## Band gaps of crystals of space group P-3m1

We calculate the band gaps of 6 crystals of space group P-3m1 with PBE+rVV10L, running VASP, and collect the results in this table. The calculations start from structures already relaxed with rev-vdW-DF2. Unlike the other columns, the mean atomic mass follows from the formula rather than from the calculations.

\begin{tabular}{lrr}
\hline
crystal & mean atomic mass (u) & band gap (eV) \\
\hline
Ge2Sb2Te5 & 114 & 0.241 \\
Ga2Ge2Se5 & 76 & 0.000 \\
ZrW2S6 & 72 & 0.000 \\
ZrHf2S6 & 71 & 0.824 \\
Sc2Ge2Se5 & 70 & 0.743 \\
ZrSn2S6 & 58 & 0.945 \\
\hline
\end{tabular}

As a rule, though not without exceptions, the mean atomic mass is lower where the band gap is larger. Compare Ge2Sb2Te5 with ZrW2S6: Ge2Sb2Te5 has a larger band gap (0.241 eV against 0.000 eV), and still its mean atomic mass is higher (114 u against 72 u).